## The density, Young's modulus, elastic constant C12 and mean nearest-neighbour distance of elemental crystals

What follows is a table of 13 elemental crystals with their density, Young's modulus, elastic constant C12 and mean nearest-neighbour distance, each value calculated with SevenNet-l3i5 in SevenNet 0.13.0.

| crystal | structure | density (g/cm³) | Young's modulus (GPa) | C12 (GPa) | mean nearest-neighbour distance (Å) |
|---|---|---|---|---|---|
| C | diamond | 3.504 | 890.7 | 271 | 1.5463 |
| Sb | Pm-3m | 6.731 | 50.9 | 26 | 3.1086 |
| Pd | fcc | 11.429 | 144.0 | 147 | 2.7964 |
| Si | diamond | 2.284 | 123.1 | 68 | 2.3671 |
| Y | hcp | 4.489 | 38.1 | 28 | 3.5481 |
| Cu | fcc | 8.949 | 111.2 | 142 | 2.5548 |
| Ag | fcc | 9.913 | 60.1 | 84 | 2.9454 |
| Re | fcc | 20.450 | 267.1 | 325 | 2.7756 |
| Se | Pm-3m | 5.800 | 28.7 | 66 | 2.8277 |
| Cu | P6_3/mmc | 8.955 | 118.1 | 141 | 2.5540 |
| Be | hcp | 1.884 | 160.9 | 125 | 2.2266 |
| Tc | hcp | 11.137 | 152.7 | 266 | 2.7260 |
| Sn | diamond | 5.353 | 16.6 | 23 | 2.8812 |

The elastic constant C12 ranges from 23 GPa for Sn up to 325 GPa for Re. The elastic constant C12 and the Young's modulus broadly go together here, so that a higher elastic constant C12 usually comes with a higher Young's modulus. An example that does not follow the pattern is Pd, whose elastic constant C12 of 147 GPa exceeds the 125 GPa of Be, while the Young's modulus of Pd (144.0 GPa) is lower than that of Be (160.9 GPa). A similar elastic constant C12 does not guarantee a similar Young's modulus: C and Tc have elastic constants C12 of 271 GPa and 266 GPa but Young's moduli of 890.7 GPa and 152.7 GPa.